Band gap, density and mean nearest-neighbour distance across crystals that contain magnesium

The table lists the band gap, density and mean nearest-neighbour distance of 11 crystals that contain magnesium, calculated with rSCAN in VASP. Unlike the other columns, the mean atomic mass follows directly from the formula.

| crystal | band gap (eV) | density (g/cm³) | mean atomic mass (u) | mean nearest-neighbour distance (Å) |
|---|---|---|---|---|
| Na2MgC2O6 (R-3) | 5.196 | 2.8 | 17 | 1.5454 |
| MgZnAl4O8 (F-43m) | 5.307 | 4.1 | 23 | 1.9142 |
| Mg3ZnO4 (Pmmm) | 3.780 | 4.5 | 25 | 2.0945 |
| MgTi4O8 (R-3m) | 0.000 | 3.9 | 26 | 1.9996 |
| MgScGaC2 (P-4m2) | 0.572 | 3.7 | 33 | 2.2499 |
| MgAg2C2O6 (R-3) | 1.865 | 5.0 | 33 | 1.5591 |
| MgCdO2 (P4/mmm) | 1.030 | 6.0 | 42 | 2.2622 |
| Mg3Sb (Cu3Au type) | 0.000 | 3.6 | 49 | 3.1633 |
| MgSe (wurtzite) | 3.304 | 3.3 | 52 | 2.5686 |
| Mg2Ge3 (C2/m) | 0.000 | 4.6 | 53 | 2.8652 |
| YMg (CsCl type) | 0.000 | 3.4 | 57 | 3.2977 |

The largest mean nearest-neighbour distance in the table belongs to YMg (3.2977 Å), the smallest to Na2MgC2O6 (1.5454 Å). Looking across the table, mean nearest-neighbour distance and mean atomic mass mostly move together, a larger mean nearest-neighbour distance usually meaning a higher mean atomic mass. Despite a mean nearest-neighbour distance of 2.0945 Å, larger than the 1.5591 Å of MgAg2C2O6, Mg3ZnO4 has a mean atomic mass of 25 u, which is lower than the 33 u of MgAg2C2O6.